Calculated mean nearest-neighbour distance and formation energy for crystals of space group F-43m

The 16 crystals of space group F-43m in the table come with their mean nearest-neighbour distance and formation energy. These are PBE results from VASP. These results say nothing about whether each crystal can actually be made. Some are known only from calculations.

| crystal | mean nearest-neighbour distance (Å) | formation energy (eV/atom) |
|---|---|---|
| BaSrTiNbO6 | 2.19 | -2.95 |
| SrZrTiSnO6 | 2.16 | -2.75 |
| BaCaYAsO6 | 2.11 | -2.53 |
| CsLaTaFeO6 | 2.19 | -2.28 |
| InBSeF4 | 1.89 | -1.89 |
| K2MgSnO4 | 2.35 | -1.67 |
| MgGa2N2F2 | 2.00 | -1.13 |
| ScTiIr6B | 2.24 | -0.74 |
| CaAu5 | 2.93 | -0.42 |
| HfNi5 | 2.49 | -0.35 |
| Be4TeSe7 | 2.27 | -0.29 |
| AuPdPtSn | 2.83 | -0.22 |
| CuRh2P2I2 | 2.41 | -0.17 |
| AlGa6InSb8 | 2.70 | -0.15 |
| TiTaRu4 | 2.68 | -0.10 |
| NbNiWMo | 2.71 | 0.10 |

In this table, mean nearest-neighbour distance and formation energy tend to rise together. An example against the trend: BaSrTiNbO6 has a mean nearest-neighbour distance of 2.19 Å, InBSeF4 one of 1.89 Å. The formation energy of BaSrTiNbO6 is -2.95 eV/atom, which is lower than -1.89 eV/atom for InBSeF4. The largest mean nearest-neighbour distance in the table belongs to CaAu5, at 2.93 Å. The smallest belongs to InBSeF4, at 1.89 Å.